The table below lists the minimum optical phonon frequency, Young's modulus and longitudinal speed of sound of 14 crystals of space group P2/m, calculated with MACE-MPA-0 in MACE.

<table>
<tr><th>crystal</th><th>min. optical phonon at Γ (cm⁻¹)</th><th>Young's modulus (GPa)</th><th>longitudinal speed of sound (km/s)</th></tr>
<tr><td>Sc5InN6</td><td>121.5</td><td>335</td><td>8.63</td></tr>
<tr><td>Al2CoNi</td><td>82.1</td><td>155</td><td>6.21</td></tr>
<tr><td>Hf2TiCrN4</td><td>78.1</td><td>265</td><td>5.85</td></tr>
<tr><td>Al2CuRh</td><td>98.1</td><td>151</td><td>5.77</td></tr>
<tr><td>TiNb2Re</td><td>140.7</td><td>172</td><td>5.34</td></tr>
<tr><td>GaIn3Cu4O8</td><td>35.2</td><td>101</td><td>5.27</td></tr>
<tr><td>Y2Sc2AlInAs6</td><td>46.2</td><td>86</td><td>4.76</td></tr>
<tr><td>CaIn2C2</td><td>-135.8</td><td>71</td><td>4.42</td></tr>
<tr><td>Ge4Te2SeS</td><td>-96.9</td><td>82</td><td>4.20</td></tr>
<tr><td>NiPt7</td><td>50.0</td><td>170</td><td>4.12</td></tr>
<tr><td>Co3PtTe4</td><td>-48.2</td><td>89</td><td>3.83</td></tr>
<tr><td>NaW2S4</td><td>-187.2</td><td>76</td><td>3.59</td></tr>
<tr><td>Sn4Pb2Se3S3</td><td>-81.6</td><td>55</td><td>3.55</td></tr>
<tr><td>Sn4Te2SeS</td><td>-50.1</td><td>53</td><td>3.45</td></tr>
</table>

Where the minimum optical phonon frequency is higher, the Young's modulus is usually higher too. One pair that goes against it is Sn4Te2SeS (minimum optical phonon frequency -50.1 cm⁻¹, Young's modulus 53 GPa) and NaW2S4 (minimum optical phonon frequency -187.2 cm⁻¹, Young's modulus 76 GPa). Sn4Te2SeS has the higher minimum optical phonon frequency, yet its Young's modulus is lower. Averaged over the 4 crystals that contain sulfur, the minimum optical phonon frequency is -104.0 cm⁻¹. The remaining crystals average 46.8 cm⁻¹. Read any negative frequency in the table as an imaginary frequency. It tells you the structure is not stable in this form.